**Computed maximum atomic spin moment and gap between filled and empty levels for a set of point defects in crystals that contain bromine**

The table lists the calculated maximum atomic spin moment and gap between filled and empty levels of 11 point defects in crystals that contain bromine. All values were obtained with PBE in CP2K. The structures used here come from a prior relaxation with PBEsol.

```
crystal     crystal structure                                                                 defect  max. spin moment of an atom (μB)  gap between filled and empty levels (eV)
Cs2SnBr6                Fm-3m                                           Cs vacancy, cell of 35 atoms                              0.05                                      0.00
Cs2BrCl                P4/mmm  Br vacancy, +1.2% biaxial strain in the (001) plane, cell of 31 atoms                              0.14                                      0.15
Sr2BBrN2                 R-3m                                            N vacancy, cell of 23 atoms                              0.27                                      0.00
LiBrO4                      –                                       S-doped, sheet, cell of 24 atoms                              0.27                                      0.31
Sr2H2BrCl                P4mm                                            H vacancy, cell of 23 atoms                              0.31                                      0.85
K2PdBr4                P4/mmm                                                                 25% Cu                              0.45                                      0.90
BiBrO                       –                                      Sn-doped, sheet, cell of 24 atoms                              0.53                                      0.41
Pb2BrClF2                P4mm                                    Pb-on-Br antisite, cell of 24 atoms                              0.58                                      0.00
Cs3RbI2Br2               R-3m                                             Te-doped, cell of 32 atoms                              0.87                                      0.00
Cs2IBr                 P4/mmm                                             Se-doped, cell of 32 atoms                              0.98                                      0.30
LiCrPBr                  P3m1                                              S-doped, cell of 36 atoms                              3.39                                      0.00
```

No consistent trend connects the maximum atomic spin moment with the gap between filled and empty levels here.